Using PBE in VASP, we calculated the surface energy and band gap of 16 films that contain zinc, and the results are collected in the table below.

| crystal | crystal structure | film | surface energy (J/m²) | band gap (eV) |
|---|---|---|---|---|
| Zn3Be3Se2S4(010) | Cm | 16.8 Å | 0.39 | 2.732 |
| ZnRhIrGe(110) | F-43m | 6.5 Å | 1.16 | 0.000 |
| Mg2ZnO3(001) | Immm | 4.5 Å | 2.18 | 0.368 |
| Zn5SeS4(11-20) | R3m | 7.8 Å | 0.36 | 2.274 |
| ZnCd(11-20) | WC type | 10.2 Å | 0.41 | 0.000 |
| Zn2CoAu(110) | P4/mmm | 6.6 Å | 1.07 | 0.000 |
| MgZnSe2(10-10) | P6_3mc | 3.6 Å | 0.28 | 2.444 |
| Zn4CdTeS4(010) | R3m | 4.0 Å | 0.19 | 2.502 |
| CdZnS2(11-20) | P3m1 | 6.0 Å | 0.32 | 2.222 |
| Ca2Zn2SeS3(11-20) | P3m1 | 4.2 Å | 0.17 | 2.667 |
| ZnO(100) | P4_2/mnm | 5.6 Å | 0.51 | 1.367 |
| Zn2Cd3S5(010) | Cm | 6.0 Å | 0.38 | 1.938 |
| ZnHgTeS(11-20) | P3m1 | 6.5 Å | 0.16 | 1.390 |
| MgZn2CdTe4(010) | Cm | 11.2 Å | 0.24 | 1.644 |
| Zn3CdO4(11-20) | P3m1 | 8.4 Å | 0.70 | 0.956 |
| ZnSiN2(11-20) | R3m | 6.1 Å | 1.01 | 1.389 |

No crystal in the table has a surface energy above that of Mg2ZnO3(001), which comes to 2.18 J/m², and none falls below that of ZnHgTeS(11-20), at 0.16 J/m². On the whole, crystals with a larger band gap have a lower surface energy, though the rule is not strict. The comparison of Zn3Be3Se2S4(010) with ZnHgTeS(11-20) goes against the trend. With 2.732 eV to 1.390 eV, Zn3Be3Se2S4(010) has the larger band gap, but with 0.39 J/m² to 0.16 J/m², its surface energy is the higher of the two. Those 3 crystals that contain oxygen come out at 1.13 J/m² for the mean surface energy, and the remaining crystals at 0.47 J/m². ZnHgTeS(11-20) and ZnSiN2(11-20) have almost the same band gap, 1.390 eV and 1.389 eV, yet their surface energy differs clearly: 0.16 J/m² against 1.01 J/m².